The following values of transverse speed of sound, elastic constant C11 and bulk modulus were calculated for 8 crystals of space group R-3m with r2SCAN, using the unnamed plane-wave code.

| crystal | transverse speed of sound (km/s) | C11 (GPa) | bulk modulus (GPa) |
|---|---|---|---|
| CoNi2IrSi8 | 3.4 | 284.23 | 177.50 |
| SiC4 | 9.2 | 661.36 | 301.69 |
| NaAsSe2 | 2.5 | 99.12 | 45.38 |
| Ge2SeS3 | 2.8 | 107.16 | 57.10 |
| NaSbSe2 | 2.3 | 84.30 | 39.92 |
| Y3AlN4 | 4.1 | 310.39 | 181.59 |
| Ti3Co4Cu | 2.5 | 309.07 | 201.77 |
| NaBiSe2 | 2.0 | 80.89 | 38.35 |

SiC4 shows the highest bulk modulus, 301.69 GPa, while NaBiSe2 shows the lowest bulk modulus, 38.35 GPa. Where the elastic constant C11 is higher, the bulk modulus is usually higher as well. The tendency does not hold for Y3AlN4 and Ti3Co4Cu. Although Y3AlN4 has the higher elastic constant C11, 310.39 GPa compared with 309.07 GPa, its bulk modulus of 181.59 GPa is lower than the 201.77 GPa of Ti3Co4Cu. Averaged over the 4 crystals that contain selenium, the bulk modulus is 45.19 GPa, against 215.64 GPa for the rest. Moving down the group in the series NaAsSe2 45.38 GPa, NaSbSe2 39.92 GPa, NaBiSe2 38.35 GPa, the bulk modulus drops at each step.